Each row gives maximum atomic spin moment and maximum gap near the Fermi level for one of 10 point defects in crystals that contain oxygen. The numbers were calculated with PBE+D3(BJ), using GPAW 26.7.0. All calculations start from structures relaxed with PBEsol.

| crystal | crystal structure | defect | max. spin moment of an atom (μB) | max. gap near the Fermi level (eV) |
|---|---|---|---|---|
| Mg3B2O6 | Pnnm | 25% Hg | 0.20 | 2.28 |
| BAsO4 | I-4 | As vacancy, cell of 29 atoms | 0.14 | 2.20 |
| AlGaO3 | C2/m | Cd-doped, cell of 30 atoms | 0.08 | 2.85 |
| Si3SnO8 | C2 | Al-doped, cell of 24 atoms | 0.10 | 3.32 |
| ZnAlGaO4 | Imma | Ag-doped, cell of 28 atoms | 0.40 | 1.99 |
| CO2 | P4_12_12 | 25% B | 0.09 | 6.62 |
| ZnSiO3 | R32 | Si vacancy, cell of 39 atoms | 0.16 | 3.61 |
| Al3InO6 | R3 | Cd-doped, cell of 40 atoms | 0.09 | 3.27 |
| Si2GeO6 | C2 | 25% B | 0.16 | 4.43 |
| MgCdSn2O6 | R3 | 25% Al | 0.08 | 2.04 |

In these crystals, maximum gap near the Fermi level and maximum atomic spin moment do not appear to be related in any clear way.